Table of surface energy, ionisation energy and minimum direct gap for films with (110) faces

Below are the surface energy, ionisation energy and minimum direct gap of 7 films with (110) faces. All values were calculated with PBEsol using VASP.

\begin{tabular}{lrrrrr}
\hline
crystal & crystal structure & film & surface energy (J/m²) & ionisation energy (eV) & minimum direct gap (eV) \\
\hline
Cs2PtBr6(110) & Fm-3m & 7.5 Å & 0.10 & 6.37 & 1.628 \\
CdSe(110) & zinc blende & 6.4 Å & 0.37 & 5.62 & 1.476 \\
Si2N2O(110) & Cmc2\_1 & 18.8 Å & 1.95 & 6.77 & 3.956 \\
Li2GeO3(110) & Cmc2\_1 & 9.5 Å & 0.91 & 6.01 & 3.515 \\
ScCuSe2(110) & I-42d & 8.0 Å & 0.26 & 5.86 & 0.972 \\
InP(110) & zinc blende & 22.9 Å & 0.69 & 5.16 & 0.875 \\
GaN(110) & zinc blende & 7.9 Å & 1.96 & 5.80 & 1.669 \\
\hline
\end{tabular}

Minimum direct gap and ionisation energy tend to rise together here: a higher ionisation energy mostly comes with a larger minimum direct gap. One exception is Cs2PtBr6(110): its ionisation energy is higher than that of Li2GeO3(110) (6.37 eV against 6.01 eV), yet its minimum direct gap is smaller (1.628 eV against 3.515 eV). Of all entries, Si2N2O(110) has the highest ionisation energy, at 6.77 eV, and InP(110) the lowest, at 5.16 eV.